For 15 crystals that contain magnesium, the band gap and formation energy were calculated with HSE06 using VASP, and the results are collected below. Unlike the other columns, the mean atomic mass is not computed but simply read off from the formula.

| crystal | structure | band gap (eV) | mean atomic mass (u) | formation energy (eV/atom) |
|---|---|---|---|---|
| MgZrInIr | F-43m | 1.1 | 106 | -0.6435 |
| MgIn2SnAs4 | P1 | 0.6 | 84 | -0.3825 |
| MgZn3Se4 | Cc | 2.6 | 67 | -0.9964 |
| MgSiSbAs | I2_12_12_1 | 1.3 | 62 | -0.2331 |
| BaMg2AsP | P3m1 | 1.7 | 58 | -1.0850 |
| LuMgNO | P4/mmm | 2.1 | 57 | -2.2503 |
| Mg2ZnAs2 | P3m1 | 1.0 | 53 | -0.5907 |
| Mg2ZnCd2S5 | Imm2 | 3.1 | 50 | -1.0952 |
| MgIn2O4 | spinel | 3.6 | 45 | -1.9768 |
| Mg5TeSeS3 | Cm | 2.7 | 42 | -1.3567 |
| MgGeP2 | I-42d | 2.1 | 40 | -0.3755 |
| MgTaVO6 | Cm | 4.0 | 39 | -2.7181 |
| Mg2AlAgS4 | Ama2 | 2.5 | 39 | -1.1901 |
| MgVS2 | C2/m | 2.6 | 35 | -1.5641 |
| Mg2V2O7 | C2/m | 4.1 | 24 | -2.6673 |

Crystals with a higher formation energy mostly have a smaller band gap. Mg2ZnCd2S5 does not fit this tendency. Its formation energy is higher than that of LuMgNO (-1.0952 eV/atom against -2.2503 eV/atom), yet its band gap is larger (3.1 eV against 2.1 eV). For the 4 crystals that contain arsenic, the mean band gap is 1.1 eV, while the other crystals average 2.8 eV.